Calculations with PBE in ABINIT gave band gaps for 18 crystals that contain gallium. The table collects the results. The crystal structures had been relaxed beforehand with LDA. The mean atomic mass is not a calculated result. It follows from the formula.

| crystal | structure | band gap (eV) | mean atomic mass (u) |
|---|---|---|---|
| GaAgTe2 | I-42d | 0.46 | 108.20 |
| Ga2AsP | P3m1 | 0.98 | 61.34 |
| GaAlAs2 | R3m | 1.00 | 61.64 |
| GaAlN2 | P3m1 | 3.03 | 31.18 |
| Ba2ScGaO4F2 | I4/mmm | 3.66 | 49.13 |
| GaAlSb2 | P3m1 | 0.28 | 85.06 |
| Ga3AsPN | P3m1 | 0.00 | 54.85 |
| RbGaCuN2 | P-4m2 | 0.00 | 49.35 |
| AlGaP2O8 | C2 | 5.22 | 23.89 |
| Ga2InSb2As | I-4m2 | 0.00 | 95.45 |
| GaAlN2 | Pm | 3.12 | 31.18 |
| RbGaCuAs2 | P-4m2 | 0.00 | 73.72 |
| RbGaCuP2 | P-4m2 | 0.00 | 56.14 |
| GaAlN2 | Pmc2_1 | 2.99 | 31.18 |
| Al5GaN6 | R3 | 3.93 | 24.06 |
| Ga5InSbAs5 | P3m1 | 0.00 | 79.98 |
| GaPO4 | C222_1 | 4.84 | 27.45 |
| AlGa2InSb4 | Cm | 0.22 | 96.04 |

A larger band gap mostly goes with a lower mean atomic mass. This is a tendency, not a strict rule. Compare GaAgTe2 with Ga3AsPN. The band gap of GaAgTe2 is larger: 0.46 eV against 0.00 eV. The mean atomic mass of GaAgTe2 is higher: 108.20 u against 54.85 u. GaAlSb2 and RbGaCuN2 likewise run against the tendency. The band gap of GaAlSb2, 0.28 eV, is larger than that of RbGaCuN2, 0.00 eV. The mean atomic mass of GaAlSb2, 85.06 u, is still higher than that of RbGaCuN2, 49.35 u.